# Computed mean nearest-neighbour distance, band gap and effective electron mass of sheets that contain cadmium

Below you will find mean nearest-neighbour distance, band gap and effective electron mass of 7 sheets that contain cadmium. The numbers come from rSCAN calculations run in GPAW 26.7.0.

```json
[
  {"crystal": "CdSnTe2", "mean nearest-neighbour distance (Å)": 2.826, "band gap (eV)": 1.3, "electron mass (mₑ)": 0.3},
  {"crystal": "CdSnSe2", "mean nearest-neighbour distance (Å)": 2.624, "band gap (eV)": 1.7, "electron mass (mₑ)": 0.3},
  {"crystal": "CdSnS2", "mean nearest-neighbour distance (Å)": 2.490, "band gap (eV)": 2.1, "electron mass (mₑ)": 0.4},
  {"crystal": "CdI2", "mean nearest-neighbour distance (Å)": 3.012, "band gap (eV)": 2.9, "electron mass (mₑ)": 0.5},
  {"crystal": "CdBr2", "mean nearest-neighbour distance (Å)": 2.792, "band gap (eV)": 3.9, "electron mass (mₑ)": 0.4},
  {"crystal": "CdF2", "mean nearest-neighbour distance (Å)": 2.245, "band gap (eV)": 4.6, "electron mass (mₑ)": 0.5},
  {"crystal": "CdCl2", "mean nearest-neighbour distance (Å)": 2.644, "band gap (eV)": 4.6, "electron mass (mₑ)": 0.5}
]
```

Sorting by band gap mostly sorts by effective electron mass as well: crystals with a larger band gap generally show a larger effective electron mass. Compare CdBr2 with CdI2: CdBr2 has the larger band gap, 3.9 eV against 2.9 eV, and still its effective electron mass is smaller, 0.4 mₑ against 0.5 mₑ. If we split the table, the 3 crystals that contain tin come to 1.7 eV on average for band gap, and the remaining ones to 4.0 eV.